### The Poisson's ratio and mean nearest-neighbour distance of crystals that contain sulfur

We calculate the Poisson's ratio and mean nearest-neighbour distance of 8 crystals that contain sulfur with MACE-MPA-0 in MACE 0.3.16, and the following table reports the results.

| crystal | Poisson's ratio | mean nearest-neighbour distance (Å) |
|---|---|---|
| In3Te2S (P-3m1) | 0.28 | 2.99 |
| SnPb5Se2S4 (Cmmm) | 0.31 | 2.99 |
| Pb2SeS (Pmn2_1) | 0.29 | 2.99 |
| HfTiSn2S8 (C2/m) | 0.28 | 2.51 |
| Yb4SO3 (Pm-3m) | 0.30 | 2.51 |
| MgHgS2 (P-4m2) | 0.35 | 2.51 |
| Ba2Hf2S3O3 (Fmmm) | 0.25 | 2.43 |
| Cu2GePbSe2S2 (C2) | 0.40 | 2.39 |

We find no clear connection between the Poisson's ratio and the mean nearest-neighbour distance of these crystals. Among these crystals, Cu2GePbSe2S2 has the highest Poisson's ratio, 0.40, and Ba2Hf2S3O3 the lowest, 0.25.